**Distance to the site's neighbours and change in volume per atom of bismuth-doped crystals**

For 12 bismuth-doped crystals, the table gives distance to the site's neighbours and change in volume per atom as calculated with PBEsol in the unnamed plane-wave code.

```
crystal     crystal structure                                                              defect  mean distance to neighbours (Å)  change in volume (%)
Ti2Sn                P6_3/mmc                                          Bi-doped, cell of 36 atoms                             2.94                  0.50
WSi2                   P6_222                                          Bi-doped, cell of 27 atoms                             2.76                  4.16
SiGe3                   P-4m2                                          Bi-doped, cell of 32 atoms                             2.72                  3.38
Cu2ZnSnS4               I-42m                                          Bi-doped, cell of 32 atoms                             2.67                  2.60
Si                       Cmcm                                          Bi-doped, cell of 60 atoms                             2.66                  1.06
BaScCuSe3                Cmcm                                          Bi-doped, cell of 36 atoms                             2.61                  1.24
Si2Ge2SnC                P3m1  Bi-doped, −2% biaxial strain in the (0001) plane, cell of 24 atoms                             2.57                  1.82
ScTaPb2O6                Pmm2                                          Bi-doped, cell of 40 atoms                             2.50                 -0.30
Zr3HfCN3                 Amm2                                          Bi-doped, cell of 32 atoms                             2.41                  2.41
InAg2BSe4                 I-4                                          Bi-doped, cell of 32 atoms                             2.36                  1.66
Ba3Ti2TaO9               Cmmm                                          Bi-doped, cell of 30 atoms                             2.27                  7.14
PbO2                     Pbcn                                          Bi-doped, cell of 24 atoms                             2.15                  1.20
```

Bi-doped Ti2Sn has the largest distance to the site's neighbours, 2.94 Å, and Bi-doped PbO2 the smallest, 2.15 Å. In this table, change in volume per atom and distance to the site's neighbours show no clear relation.